**Results for films that contain oxygen: band gap and ionisation energy**

This page collects calculated band gap and ionisation energy for 10 films that contain oxygen. The calculations used RPBE as implemented in VASP. Structures come from an earlier relaxation with PBEsol.

```
crystal,crystal structure,film,band gap (eV),ionisation energy (eV)
Cu2O(111),Pn-3m,9.8 Å,0.6,4.580
Ta2O5(010),Cmmm,13.0 Å,1.0,5.434
Mg3ZnO4(010),C2/m,7.5 Å,1.4,4.389
ZrSiO4(100),I-4m2,9.3 Å,2.7,5.206
SiGeO4(001),P2_1,21.1 Å,2.8,7.915
LiNbO3(11-20),R3c,10.3 Å,3.1,6.789
MgO(10-10),P6_3/mmc,12.1 Å,3.1,5.059
TaAlO4(010),C2/c,10.0 Å,3.3,6.793
SiO2(0001),P3_221,5.5 Å,3.6,8.143
YTaO4(010),P2_1/c,9.9 Å,3.7,7.232
```

The ionisation energy mostly follows the band gap. A crystal whose band gap is larger usually also has a higher ionisation energy. MgO(10-10) goes against this tendency. Its band gap is larger than that of Ta2O5(010) (3.1 eV against 1.0 eV), yet its ionisation energy is lower (5.059 eV against 5.434 eV). Across the table the ionisation energy ranges from 4.389 eV for Mg3ZnO4(010) to 8.143 eV for SiO2(0001).